The table lists transverse speed of sound, minimum optical phonon frequency, volume per atom and heat capacity at 300 K for 13 crystals that contain barium. All values are calculated with PBEsol in VASP 6.6.1.

```
crystal   structure  transverse speed of sound (km/s)  min. optical phonon at Γ (cm⁻¹)  volume per atom (Å³)  isobaric heat capacity at 300 K (J/(K·mol of atoms))
BaFe2P2      I4/mmm                              3.23                              105                 17.34                                                 22.09
Ba2RuH6       Fm-3m                              2.04                               99                 13.84                                                 13.14
BaScGeH       P-6m2                              2.43                               98                 21.86                                                 20.77
BaO       NiAs type                              2.17                               82                 19.86                                                 23.82
Ba2AsCl        R-3m                              1.89                               74                 35.09                                                 25.23
BaLiSb     P6_3/mmc                              2.29                               64                 30.73                                                 23.77
BaLiAs     P6_3/mmc                              2.51                               62                 26.35                                                 23.57
BaSe3       P-42_1m                              2.01                               59                 26.94                                                 24.86
Ba2PI          R-3m                              1.82                               58                 38.74                                                 24.85
BaAgSb     P6_3/mmc                              2.05                               54                 30.32                                                 24.90
Ba4Te3Se      Pm-3m                              1.90                               42                 40.29                                                 25.14
BaCd2Sb2      P-3m1                              1.58                               39                 31.60                                                 24.87
BaCl2          Pnma                              1.75                               32                 28.21                                                 25.23
```

Crystals with a higher minimum optical phonon frequency mostly have a lower heat capacity at 300 K. Ba2AsCl and Ba2PI go against this. Ba2AsCl has the higher minimum optical phonon frequency (74 cm⁻¹ against 58 cm⁻¹) but a higher heat capacity at 300 K (25.23 J/(K·mol of atoms) against 24.85 J/(K·mol of atoms)). The same holds for BaO against BaLiAs, where the minimum optical phonon frequency is higher for BaO (82 cm⁻¹ against 62 cm⁻¹) while the heat capacity at 300 K is higher (23.82 J/(K·mol of atoms) against 23.57 J/(K·mol of atoms)).